This page collects the formation energies of 15 crystals that contain oxygen, as calculated with PBEsol in GPAW. The mean atomic mass was worked out from the formula of each crystal, not from the calculations.

| crystal | structure | mean atomic mass (u) | formation energy (eV/atom) |
|---|---|---|---|
| NaAgO | P4/nmm | 49 | -0.5141 |
| Nb2SeCO2 | P2_1 | 51 | -1.1515 |
| Cd3CuSn2O8 | Pm | 55 | -1.2529 |
| Zn2CdO3 | P6_3mc | 49 | -1.2726 |
| SnO2 | I-42d | 50 | -1.3402 |
| GaInBi2O6 | P-6m2 | 70 | -1.4189 |
| Ba2CdHgO4 | P4/mmm | 81 | -1.6457 |
| ScPb2AsO6 | P4/mmm | 63 | -1.6866 |
| Ba2SnPbO6 | P4/mmm | 70 | -2.0219 |
| TiAlBi2O6 | Fm-3m | 59 | -2.0568 |
| La2CoSnO6 | P4/mmm | 55 | -2.3233 |
| Li2ZrMoO6 | R3 | 30 | -2.5050 |
| HfSnO4 | Pmmm | 60 | -2.6310 |
| SrZrAl2O6 | Imm2 | 33 | -3.1197 |
| ZrHfTi2O8 | I-4 | 41 | -3.3153 |

Of all the entries, NaAgO comes out with the highest formation energy (-0.5141 eV/atom) and ZrHfTi2O8 with the lowest formation energy (-3.3153 eV/atom). Set against each other, the mean atomic mass and the formation energy of these crystals show no clear connection. The mean formation energy is -2.9800 eV/atom for the 3 crystals that contain zirconium and -1.6096 eV/atom for all the others.